Below are minimum direct gap and ionisation energy of 14 films that contain gallium. All values were calculated with PBEsol using VASP. All geometries come from a prior relaxation with PBE.

| crystal | crystal structure | film | minimum direct gap (eV) | ionisation energy (eV) |
|---|---|---|---|---|
| AgGaS2(110) | I-42d | 6.1 Å | 1.915 | 6.03 |
| GaN(10-10) | wurtzite | 5.6 Å | 1.912 | 5.79 |
| GaBiO3(001) | C2/m | 20.7 Å | 1.815 | 5.09 |
| Ga2S3(010) | Cc | 13.1 Å | 1.663 | 6.15 |
| GaInP2(11-20) | P3m1 | 8.1 Å | 1.630 | 5.45 |
| Al2Ga3P5(11-20) | R3m | 7.8 Å | 1.594 | 5.55 |
| AlGaS3(001) | C2/m | 20.6 Å | 1.508 | 6.52 |
| Li2Ga2Se3S(11-20) | – | 8 Å, S at the surface | 1.357 | 5.78 |
| GaIn2As2P(11-20) | P3m1 | 8.4 Å | 1.016 | 5.08 |
| Ga2PN(11-20) | P3m1 | 7.1 Å | 1.004 | 5.38 |
| GaAlAs2(11-20) | R3m | 10.2 Å | 0.981 | 5.16 |
| GaCuSe2(110) | I-42d | 8.0 Å | 0.972 | 5.20 |
| GaIn2SbAs2(010) | Imm2 | 13.1 Å | 0.418 | 4.60 |
| GaSb(110) | zinc blende | 17.6 Å | 0.353 | 4.49 |

The minimum direct gap is largest for AgGaS2(110) at 1.915 eV and smallest for GaSb(110) at 0.353 eV. Where the minimum direct gap is larger, the ionisation energy is usually higher too. Counterexample: GaBiO3(001), minimum direct gap 1.815 eV, ionisation energy 5.09 eV, against Li2Ga2Se3S(11-20), minimum direct gap 1.357 eV, ionisation energy 5.78 eV. The minimum direct gap is larger for GaBiO3(001), the ionisation energy lower.